Results for crystals of space group R3m: volume per atom and density

Calculations with PBEsol in the unnamed plane-wave code gave the volume per atom and density of 14 crystals of space group R3m. These values are collected in the table. The mean atomic mass comes from the formula alone. No calculation is needed for it.

| crystal | volume per atom (Å³) | mean atomic mass (u) | density (g/cm³) |
|---|---|---|---|
| YScGaInN4 | 11.8 | 47 | 6.562 |
| GeSnC3 | 12.4 | 45 | 6.068 |
| KLiNb2O6 | 12.6 | 33 | 4.317 |
| HfTaSiC | 14.4 | 100 | 11.493 |
| BePbAsP | 21.9 | 81 | 6.106 |
| Ga4SbP3 | 22.1 | 62 | 4.643 |
| CdSnPb2Se4 | 26.3 | 120 | 7.591 |
| Mn2TeSe | 27.0 | 79 | 4.862 |
| Zn5Hg2Te6S | 28.4 | 109 | 6.370 |
| Zn5Cd2Te7 | 29.6 | 103 | 5.784 |
| Hg2TeS | 29.8 | 140 | 7.814 |
| Ga4In4Bi4SbAs3 | 30.9 | 120 | 6.454 |
| MnCd4Te4Se | 32.1 | 109 | 5.657 |
| MgCdTe2 | 33.8 | 98 | 4.820 |

- Where the volume per atom is larger, the mean atomic mass is mostly higher too.
- MgCdTe2 and CdSnPb2Se4 break the tendency. With 33.8 Å³, the volume per atom of MgCdTe2 is larger than the 26.3 Å³ of CdSnPb2Se4. Its mean atomic mass, 98 u, is lower than the 120 u of CdSnPb2Se4.
- Averaged over the 6 crystals that contain tellurium, the volume per atom is 30.1 Å³. Averaged over the others, it is 19.1 Å³.
- MgCdTe2 has the largest volume per atom in the table, at 33.8 Å³. YScGaInN4 has the smallest, at 11.8 Å³.